**Table of mean nearest-neighbour distance, surface energy and maximum atomic spin moment for films with (001) faces**

The table lists mean nearest-neighbour distance, surface energy and maximum atomic spin moment for 9 films with (001) faces, calculated with PBE in VASP.

```
crystal        crystal structure    film  mean nearest-neighbour distance (Å)  surface energy (J/m²)  max. spin moment of an atom (μB)
CePtSi2(001)                Cmcm   4.2 Å                               2.5896                  1.313                               0.7
Ni3Pt(001)                  C2/c   5.5 Å                               2.4878                  2.037                               0.8
AlCo2Cu2(001)             I4/mmm  14.6 Å                               2.4590                  1.521                               0.9
FeCo2Se4(001)               C2/m  10.7 Å                               2.2704                  0.928                               1.5
CoCu2(001)                I4/mmm  16.8 Å                               2.4929                  1.484                               1.7
Fe2N(001)                   Pbcn   7.1 Å                               1.8732                  1.581                               2.3
MnB(001)                    Pnma   8.2 Å                               1.9352                  3.255                               2.4
Sr2MnO4(001)              I4/mmm  18.8 Å                               2.1076                  0.532                               2.6
Fe2Ru(001)                  Fmmm   6.2 Å                               2.5398                  2.537                               2.8
```

Sorting the crystals by maximum atomic spin moment leaves the surface energies without a clear trend. No crystal here exceeds the surface energy of MnB(001), which is 3.255 J/m², and none falls below that of Sr2MnO4(001), which is 0.532 J/m².